The table lists the density and elastic constant C44 of 12 crystals that contain silicon. I calculated all values with SevenNet-l3i5 in SevenNet.

```
crystal     structure  density (g/cm³)  C44 (GPa)
Co3PdSi4           R3              7.0         45
Mg3ZnSi4N8       R-3m              4.3         80
Si3Pb4C          P3m1              6.7          7
Si2SnC3          P3m1              4.6         69
InFe6Si          R-3m              7.9         25
Si5Sn7           P3m1              4.6         12
Si7PbC8          P3m1              4.6         89
Ru4Si3Ge           R3              8.5         48
HfVNiSi2        I-4m2              7.9         69
Ni8Si7Ge           R3              6.6         25
VCo3Si4            R3              6.1         75
OsSi            P2_13             13.1         99
```

Knowing the density of a crystal in this set says little about its elastic constant C44. Of the crystals in the table, OsSi has the highest density, at 13.1 g/cm³, and Mg3ZnSi4N8 has the lowest density, at 4.3 g/cm³.